The following table contains the effective electron mass and mean nearest-neighbour distance of 16 crystals that contain boron. None of the values are measured. They were obtained from calculations with SCAN in VASP.

| crystal | structure | electron mass (mₑ) | mean nearest-neighbour distance (Å) |
|---|---|---|---|
| CaPtB2O6 | R-3 | 2.396 | 1.5364 |
| ScBO3 | R-3c | 1.453 | 1.5269 |
| ScBN2 | R3m | 1.382 | 1.7015 |
| ScGaB2N4 | P-42m | 1.084 | 1.7342 |
| CsKB6H6 | F-43m | 0.853 | 1.4963 |
| RbZn2BCl2O3 | R32 | 0.490 | 1.9062 |
| AlB3N4 | P-4m2 | 0.459 | 1.6241 |
| AlBN2 | R3m | 0.417 | 1.6403 |
| Ga2BP3 | P3m1 | 0.383 | 2.1572 |
| ZrAlAg2BO6 | R3m | 0.373 | 1.7790 |
| InBAsP | Pmn2_1 | 0.339 | 2.1258 |
| B6O | R-3m | 0.333 | 1.5724 |
| B5As4P | R3m | 0.299 | 2.0288 |
| B5SbAs4 | R3m | 0.293 | 2.0776 |
| Al3BSb4 | P-4m2 | 0.128 | 2.5555 |
| In3BN4 | P3m1 | 0.068 | 1.9314 |

A larger mean nearest-neighbour distance usually goes together with a smaller effective electron mass in this table. A case that does not fit is that of RbZn2BCl2O3 and B6O. The mean nearest-neighbour distance is 1.9062 Å for RbZn2BCl2O3 and 1.5724 Å for B6O, and the effective electron mass is 0.490 mₑ and 0.333 mₑ, so the crystal with the larger mean nearest-neighbour distance here has the larger effective electron mass. The effective electron mass ranges from 0.068 mₑ for In3BN4 to 2.396 mₑ for CaPtB2O6.